# Calculated substitution energy and change in volume per atom for niobium-doped crystals

Here we look at 9 niobium-doped crystals. Their substitution energy and change in volume per atom were calculated with r2SCAN+D3(BJ) in VASP 6.6.1 and are given in the table.

```
crystal	crystal structure	defect	substitution energy (eV)	change in volume (%)
Ta2Se	P4/nmm	Nb-doped, cell of 24 atoms	-0.3	-0.069
WMoTe2Se2	P3m1	Nb-doped, cell of 24 atoms	-1.3	0.430
Hf4Te3Se3S2	P3m1	Nb-doped, cell of 36 atoms	1.9	-1.190
TiMoSeS3	P3m1	Nb-doped, cell of 24 atoms	0.8	0.216
ZrHfTeS3	P3m1	Nb-doped, cell of 24 atoms	2.6	-1.842
TiTe2	CdI2 type	Nb-doped, cell of 27 atoms	1.1	-0.094
W2TeSeS2	P3m1	Nb-doped, cell of 24 atoms	-1.1	0.718
HfTiS4	P-3m1	Nb-doped, cell of 24 atoms	1.1	0.089
ZrHfTa2Te8	P2/m	Nb-doped, cell of 24 atoms	-0.4	-0.047
```

As a rule of thumb for this table, the change in volume per atom is smaller in crystals whose substitution energy is higher. The tendency does not hold everywhere. Compare Nb-doped TiMoSeS3 and Nb-doped ZrHfTa2Te8: the substitution energy is 0.8 eV for Nb-doped TiMoSeS3 and -0.4 eV for Nb-doped ZrHfTa2Te8, while the change in volume per atom is 0.216 % for Nb-doped TiMoSeS3 and -0.047 % for Nb-doped ZrHfTa2Te8, so the change in volume per atom of Nb-doped TiMoSeS3 is larger.